### Density of states near the Fermi level, net spin moment per atom and degree of spin polarisation near the Fermi level calculated for crystals of the Cu3Au type

BLYP calculations with SIESTA 5.4.2 were performed for 6 crystals of the Cu3Au type, and the resulting density of states near the Fermi level, net spin moment per atom and degree of spin polarisation near the Fermi level are given in the table. Prior to these calculations, all structures were relaxed with PBEsol. The mean atomic mass column is determined by the formula of each crystal, not by the calculations.

```
crystal  mean atomic mass (u)  DOS within 0.2 eV of the Fermi level (states/eV per atom)  net moment per atom (μB)  degree of spin polarisation (%)
VPt3                   159.05                                                        1.1                      0.33                            70.70
Ni3Pt                   92.79                                                        1.6                      0.57                            66.92
Fe3Pt                   90.65                                                        1.1                      2.08                            51.01
Co3Rh                   69.93                                                        1.4                      1.36                            41.45
Fe3Ge                   60.04                                                        0.7                      1.59                            57.63
FeNi3                   57.98                                                        0.7                      1.17                            59.68
```

In most cases, the net spin moment per atom is smaller where the degree of spin polarisation near the Fermi level is higher. This tendency is not followed by Fe3Pt and Co3Rh. Although the degree of spin polarisation near the Fermi level of Fe3Pt is higher (51.01 % against 41.45 %), its net spin moment per atom of 2.08 μB is larger than the 1.36 μB of Co3Rh. Among the crystals listed, Fe3Pt exhibits the largest net spin moment per atom, at 2.08 μB, while VPt3 exhibits the smallest, at 0.33 μB. A mean net spin moment per atom of 1.61 μB is found for the 3 crystals that contain iron, and of 0.75 μB for the others.